# Crystals of space group P4mm: computed basal-plane Drude plasma energy, minimum optical phonon frequency and lattice parameter a

The table below lists basal-plane Drude plasma energy, minimum optical phonon frequency and lattice parameter a for 12 crystals of space group P4mm, all calculated with PBE in VASP 6.6.1.

| crystal | basal-plane Drude plasma energy (eV) | min. optical phonon at Γ (cm⁻¹) | a (Å) |
|---|---|---|---|
| AlNiAgPt | 5.1 | 99 | 2.97 |
| TiAlCoNi | 3.9 | 165 | 2.98 |
| WMoSi2Ge2 | 2.3 | 131 | 3.28 |
| FeCo2Pd | 6.4 | 108 | 2.64 |
| TiAlCoCu | 4.3 | 141 | 2.84 |
| TiTaCuRu | 3.7 | 108 | 3.08 |
| TiAgRuW | 4.0 | 109 | 3.11 |
| AlAgPtIr | 6.1 | 71 | 2.87 |
| AlNiCuW | 5.5 | 132 | 2.76 |
| TiAlNiCu | 5.6 | 145 | 2.89 |
| TaAlCoCu | 5.1 | 130 | 2.84 |
| TiNiRuW | 4.6 | 142 | 3.14 |

For basal-plane Drude plasma energy, the range runs from 2.3 eV for WMoSi2Ge2 up to 6.4 eV for FeCo2Pd. Sorting by basal-plane Drude plasma energy mostly sorts by lattice parameter a in reverse: crystals with a higher basal-plane Drude plasma energy generally show a smaller lattice parameter a. TiNiRuW goes against this: its basal-plane Drude plasma energy is higher than that of TiAlCoNi (4.6 eV against 3.9 eV), yet its lattice parameter a is larger (3.14 Å against 2.98 Å). The same kind of exception shows up for AlNiAgPt and TiAlCoCu. Although AlNiAgPt has the higher basal-plane Drude plasma energy of the two (5.1 eV vs. 4.3 eV), its lattice parameter a of 2.97 Å is larger than the 2.84 Å of TiAlCoCu.